The table lists mean nearest-neighbour distance, longitudinal speed of sound and bulk modulus for 18 crystals of three elements. All values were calculated with PET-MAD-S 1.6 in UPET.

```
crystal   structure  mean nearest-neighbour distance (Å)  longitudinal speed of sound (km/s)  bulk modulus (GPa)
WMoB4         P-6m2                                 1.94                                 7.3              262.36
ZrMoC2       P4/mmm                                 2.25                                 7.4              252.52
HfWO4          Pmmm                                 2.02                                 6.1              248.10
TaNb2C3        Immm                                 2.22                                 6.3              230.36
TaNbC2        Fd-3m                                 2.23                                 6.0              230.05
Zr5NbN6        C2/m                                 2.26                                 7.1              216.87
TiIrSi2      P2_1/m                                 2.43                                 5.5              170.52
Nb6InPb        Pm-3                                 2.72                                 4.7              139.63
Cu2AgSn          Pm                                 2.67                                 3.9               99.98
Sc2ZnPd     Heusler                                 2.86                                 4.8               89.44
ScGaAs2        R-3m                                 2.68                                 4.7               88.58
Ga5SbAs4         Cm                                 2.47                                 4.6               59.77
Ge2SeS       P4/mmm                                 2.77                                 4.6               57.93
AgInTe2      P4/mmm                                 3.00                                 3.4               49.96
AgInTe2        R-3m                                 3.00                                 3.3               48.53
HgCdSe2         R3m                                 2.66                                 3.1               47.16
ZnSnTe2      P4/mmm                                 3.03                                 3.6               46.96
CsSbSe2        P2/c                                 2.82                                 2.0               11.74
```

On the whole, the longitudinal speed of sound follows the bulk modulus upward. One exception involves HfWO4 and Zr5NbN6. Of the two, HfWO4 has the higher bulk modulus, 248.10 GPa to 216.87 GPa. Its longitudinal speed of sound, at 6.1 km/s, is lower than the 7.1 km/s of Zr5NbN6. Cu2AgSn and ScGaAs2 are another exception. Cu2AgSn has the higher bulk modulus, at 99.98 GPa against 88.58 GPa. Yet its longitudinal speed of sound is lower, at 3.9 km/s against 4.7 km/s. Of all entries, ZrMoC2 has the highest longitudinal speed of sound (7.4 km/s). CsSbSe2 has the lowest (2.0 km/s).